## Calculated maximum atomic spin moment and Fermi velocity, crystals of two elements

The maximum atomic spin moment and Fermi velocity given here for 13 crystals of two elements came from WC calculations run in FLEUR. Before these calculations, all structures were relaxed with PBE.

| crystal | structure | max. spin moment of an atom (μB) | mean Fermi velocity (×10⁵ m/s) |
|---|---|---|---|
| TiAl | WC type | 0.00 | 2.932 |
| NiCu | R-3m | 0.11 | 3.349 |
| Ni2Cu | I4/mmm | 0.48 | 2.196 |
| RuOs | Cmmm | 0.56 | 4.671 |
| Co3Cu | Cmmm | 1.69 | 2.640 |
| CrAs | NiAs type | 2.37 | 4.199 |
| AlFe3 | Fm-3m | 2.40 | 2.485 |
| MnZn | CsCl type | 2.86 | 3.029 |
| MnNi2 | I4/mmm | 3.16 | 2.738 |
| FePt3 | Cu3Au type | 3.26 | 2.973 |
| HoS | rock salt | 3.41 | 0.324 |
| CrSe | wurtzite | 3.52 | 2.853 |
| MnPt3 | Cu3Au type | 3.80 | 4.027 |

Knowing the maximum atomic spin moment of a crystal here gave no clear indication of its Fermi velocity. Of all entries, MnPt3 had the largest maximum atomic spin moment, at 3.80 μB, and TiAl the smallest, at 0.00 μB.